## Point defects in crystals that contain silicon: calculated defect formation energy and outward shift of the neighbours

This table collects calculated defect formation energy and outward shift of the neighbours for 9 point defects in crystals that contain silicon, obtained with MACE-MPA-0 in MACE 0.3.16.

| crystal | crystal structure | defect | defect formation energy (eV) | mean outward shift of neighbours (Å) |
|---|---|---|---|---|
| SiO2 | P6_322 | O vacancy (site 2 of 2), cell of 35 atoms | 5.9 | −0.371 |
| Cr2WSi6 | C222 | Cr-on-W antisite, cell of 36 atoms | 0.0 | −0.057 |
| Si5Ge5Sn2 | P3m1 | Si-on-Ge antisite (site 2 of 5), cell of 36 atoms | 0.1 | −0.046 |
| Co3IrSi4 | R3 | Si vacancy (next to 5 Co, 2 Ir and 6 Si), cell of 31 atoms | 1.6 | −0.032 |
| ScVSi2S2 | P4mm | V vacancy, cell of 23 atoms | 1.3 | 0.014 |
| TiNiSi4 | R-3m | Ti-on-Si antisite (10-fold site), cell of 24 atoms | 0.0 | 0.015 |
| CoIrSi2 | P2_1 | Si-on-Co antisite, cell of 32 atoms | 2.9 | 0.041 |
| Mg2SiGeN4 | Pc | Mg-on-Ge antisite, cell of 32 atoms | 2.4 | 0.154 |
| SiGeSn | P3m1 | Sn-on-Si antisite (next to 4 Sn), cell of 24 atoms | 0.1 | 0.157 |

The largest outward shift of the neighbours in the table belongs to the Sn-on-Si antisite in SiGeSn (0.157 Å), the smallest to the O vacancy in SiO2 (−0.371 Å). The data give no sign of a clear connection between outward shift of the neighbours and defect formation energy. Averaged over the 3 crystals that contain germanium, the outward shift of the neighbours is 0.088 Å, compared with −0.065 Å for the rest.